**Calculated formation energy and volume per atom of crystals that contain gold**

This report covers 8 crystals that contain gold. Their formation energy and volume per atom were obtained from PBEsol calculations carried out in VASP and are given in the following table. The mean atomic mass is given by the composition and is therefore independent of the calculations reported here.

```
crystal	structure	formation energy (eV/atom)	mean atomic mass (u)	volume per atom (Å³)
K5AuP2	P6_3/mmc	-0.3722	56.8	31.63
AuSb4	Ccce	0.0815	136.8	26.08
CdAu2SiSe4	I-4	-0.1972	106.3	24.80
Cu2AuCl3	P3m1	-0.2245	71.7	19.80
In2Ag5Au	C222	-0.0924	120.7	17.74
Ag7Au	Pmm2	-0.0149	119.0	16.69
Au2PdPt	P2/m	-0.0204	173.9	15.81
Y2AuO4	I4/mmm	-2.5101	62.7	13.30
```

At the upper end of the range, AuSb4 reaches a formation energy of 0.0815 eV/atom. At the lower end stands Y2AuO4, with -2.5101 eV/atom. A higher formation energy is, for the most part, accompanied by a higher mean atomic mass. One departure from the trend concerns K5AuP2 and Y2AuO4. With a formation energy of -0.3722 eV/atom, K5AuP2 lies above Y2AuO4 at -2.5101 eV/atom, but its mean atomic mass, 56.8 u, is lower than that of Y2AuO4, 62.7 u.